### Calculated density of states near the Fermi level and substitution energy for germanium-doped crystals

The following table gives density of states near the Fermi level and substitution energy for 14 germanium-doped crystals, as calculated by the unnamed code at the PBE level.

| crystal | crystal structure | defect | DOS within 0.4 eV of the Fermi level (states/eV per atom) | substitution energy (eV) |
|---|---|---|---|---|
| NbReSi | P-62m | Ge-doped, cell of 27 atoms | 0.5 | 1.094 |
| Ga6SbAs3PN | Cm | Ge-doped, cell of 48 atoms | 0.1 | 0.951 |
| La5Sb3 | P6_3/mcm | Ge-doped, cell of 32 atoms | 1.1 | 0.915 |
| AlGaInBSb4 | Cm | Ge-doped, cell of 32 atoms | 0.2 | 0.676 |
| TiTaAl4 | Amm2 | Ge-doped, cell of 36 atoms | 0.5 | 0.483 |
| TiSi | Pnma | Ge-doped, cell of 32 atoms | 0.4 | 0.428 |
| Ga4In2Sb5P | Pm | Ge-doped, cell of 24 atoms | 0.2 | 0.419 |
| GaInSbAs | R3m | Ge-doped, cell of 28 atoms | 0.2 | 0.396 |
| FeSb3 | Im-3 | Ge-doped, cell of 32 atoms | 0.7 | 0.385 |
| TiAl10Mo | R-3 | Ge-doped, cell of 48 atoms | 0.4 | 0.237 |
| Fe4AsP | P4mm | Ge-doped, cell of 24 atoms | 1.0 | 0.216 |
| Y2Ga8Cu | P4/mmm | Ge-doped, cell of 33 atoms | 0.4 | 0.139 |
| ZrSi2 | Fddd | Ge-doped, cell of 36 atoms | 0.4 | 0.087 |
| Hf6NiSb2 | P-62m | Ge-doped, cell of 27 atoms | 0.7 | −0.170 |

The values of density of states near the Fermi level give no clear indication of substitution energy here. Substitution energy ranges from −0.170 eV for Ge-doped Hf6NiSb2 to 1.094 eV for Ge-doped NbReSi. Each defect is neutral, and its energy is computed for atoms exchanged with the pure elements.